**Table of volume per atom, formation energy and band gap for crystals of space group R-3**

The values below are volume per atom, formation energy and band gap of 11 crystals of space group R-3, computed with LDA as implemented in Quantum ESPRESSO 7.5.

| crystal | volume per atom (Å³) | formation energy (eV/atom) | band gap (eV) |
|---|---|---|---|
| Pd2PtTe6 | 23.659 | −0.34 | 0.0 |
| Zr3CN | 14.296 | −1.24 | 0.0 |
| MnAuC2O6 | 10.223 | −1.25 | 0.0 |
| Li2TiMoO6 | 9.556 | −2.69 | 1.8 |
| CaBe3O8 | 7.465 | −1.83 | 1.9 |
| CdTiO3 | 11.356 | −2.60 | 3.0 |
| MgGeO3 | 9.505 | −2.52 | 4.2 |
| AlGaO3 | 8.905 | −2.81 | 4.4 |
| La2MgGeO6 | 11.301 | −3.24 | 4.4 |
| Al2O3 | 8.794 | −3.35 | 6.1 |
| MgSiO3 | 8.588 | −3.16 | 6.4 |

Of all entries, Pd2PtTe6 has the highest formation energy, −0.34 eV/atom, and Al2O3 the lowest, −3.35 eV/atom. Crystals with a larger band gap mostly have a lower formation energy, though not without exception. Against this tendency, MgGeO3 combines a larger band gap than Li2TiMoO6 (4.2 eV against 1.8 eV) with a formation energy that is higher (−2.52 eV/atom against −2.69 eV/atom). A mean formation energy of −2.97 eV/atom holds for the 3 crystals that contain magnesium, and a mean of −2.01 eV/atom for all others.

Compared with measurement, LDA usually gives smaller band gaps.